This table contains calculated values of the net spin moment per atom and volume per atom for 9 crystals that contain oxygen. The calculations were made with PBE+U in VASP.

\begin{tabular}{lrrr}
\hline
crystal & structure & net moment per atom (μB) & volume per atom (Å³) \\
\hline
Mn3Ni2O8 & Cmce & 0.385 & 10.8 \\
TlNiCuO2 & Pnma & 0.400 & 16.1 \\
TlFeSi2O6 & C222 & 0.000 & 15.9 \\
Ba4La2Ni6O13 & Fmmm & 0.480 & 15.2 \\
K3Cr2O2F7 & C2/c & 0.286 & 15.8 \\
NbCoO2F2 & C2/c & 0.333 & 13.1 \\
BaV2FeO7 & Pmn2\_1 & 0.545 & 15.4 \\
Mn2Cu3PdO6 & C2 & 0.637 & 11.8 \\
EuAg2O2 & I4\_1/amd & 1.400 & 17.3 \\
\hline
\end{tabular}

For these crystals, the volume per atom shows no clear dependence on the net spin moment per atom. EuAg2O2 has the largest net spin moment per atom of the table, 1.400 μB, and TlFeSi2O6 the smallest, 0.000 μB.